The following table contains calculated minimum optical phonon frequency, minimum direct gap, maximum zone-centre phonon frequency without LO shift and mean nearest-neighbour distance for 14 crystals of three elements. The calculations were done with PBEsol+D3(BJ)-ATM in the unnamed plane-wave code.

```
crystal	min. optical phonon at Γ (cm⁻¹)	minimum direct gap (eV)	max. phonon at Γ, no LO shift (cm⁻¹)	mean nearest-neighbour distance (Å)
Mg4TeSe3 (Pm-3m)	50.04	1.256	295	2.76
In3AsP2 (P3m1)	40.03	0.280	332	2.54
GaInS2 (P-6m2)	25.14	1.062	341	2.41
Ga3AsP2 (P3m1)	59.82	1.349	376	2.35
MgSiAs2 (I-42d)	66.81	0.965	401	2.40
Al3AsP2 (P3m1)	72.69	2.396	445	2.36
ZrTiO4 (I-4m2)	-126.38	2.565	667	1.97
ZrGeO4 (I-4m2)	155.96	3.485	726	1.92
YAlO3 (Imma)	117.33	4.360	776	1.94
YAlO3 (I4/mcm)	-167.20	3.627	803	1.95
YAlO3 (cubic perovskite)	-62.40	3.420	812	1.98
GeSiC2 (P-6m2)	52.25	1.483	938	1.82
SiCO4 (Cmmm)	-668.96	2.313	998	1.62
LiHO (P4/nmm)	282.85	4.275	3732	1.29
```

Crystals with a larger mean nearest-neighbour distance tend to have a lower maximum zone-centre phonon frequency without LO shift, although the trend is not without exceptions. This does not hold for YAlO3 (cubic perovskite) and ZrGeO4. Although the mean nearest-neighbour distance of YAlO3 (cubic perovskite) is larger (1.98 Å compared with 1.92 Å), its maximum zone-centre phonon frequency without LO shift of 812 cm⁻¹ is higher than the 726 cm⁻¹ of ZrGeO4. Mg4TeSe3 has the largest mean nearest-neighbour distance in the table, at 2.76 Å, while the smallest mean nearest-neighbour distance, 1.29 Å, belongs to LiHO. Following common practice, I report imaginary phonon frequencies as negative numbers in the table. Any such value indicates that the structure is not stable in this form.